Calculated values of mean nearest-neighbour distance, minimum optical phonon frequency and shear modulus: crystals of space group I-4m2

The table lists the mean nearest-neighbour distance, minimum optical phonon frequency and shear modulus of 16 crystals of space group I-4m2, calculated with MACE-MPA-0 in MACE.

```
crystal     mean nearest-neighbour distance (Å)  min. optical phonon at Γ (cm⁻¹)  shear modulus (GPa)
CdHg4S5                                  2.5919                            23.27                 15.0
GaIn4Sb5                                 2.8149                            36.78                 18.6
In2BAsP2                                 2.3597                            40.18                 16.5
Mg6ZnS7                                  2.4488                            51.57                 20.8
Ga3Sb2As                                 2.6022                            55.95                 26.9
HfTiSiGeO8                               1.7574                            70.16                 70.4
SrVNiAs2                                 2.6080                            84.63                 27.6
LaTi2TaO8                                1.8990                            92.37                 25.2
SrMnCoAs2                                2.5562                            98.38                 30.5
Al3AsP2                                  2.3967                           116.07                 42.0
LuNbSiGeO8                               1.7758                           120.36                 80.9
MnMoN                                    2.0423                           124.81                 95.5
FeCoPd2                                  2.6778                           130.49                 58.2
TaInSi2O8                                1.7243                           132.57                 80.0
YTaSi2O8                                 1.7364                           133.44                 86.0
AlB2PN2                                  1.7523                           221.79                 90.7
```

The minimum optical phonon frequency and the shear modulus tend to go up and down together across the table. HfTiSiGeO8 does not follow this pattern: its shear modulus is higher than that of SrMnCoAs2 (70.4 GPa against 30.5 GPa), yet its minimum optical phonon frequency is lower (70.16 cm⁻¹ against 98.38 cm⁻¹). MnMoN has the highest shear modulus in the table, at 95.5 GPa, while CdHg4S5 has the lowest, at 15.0 GPa.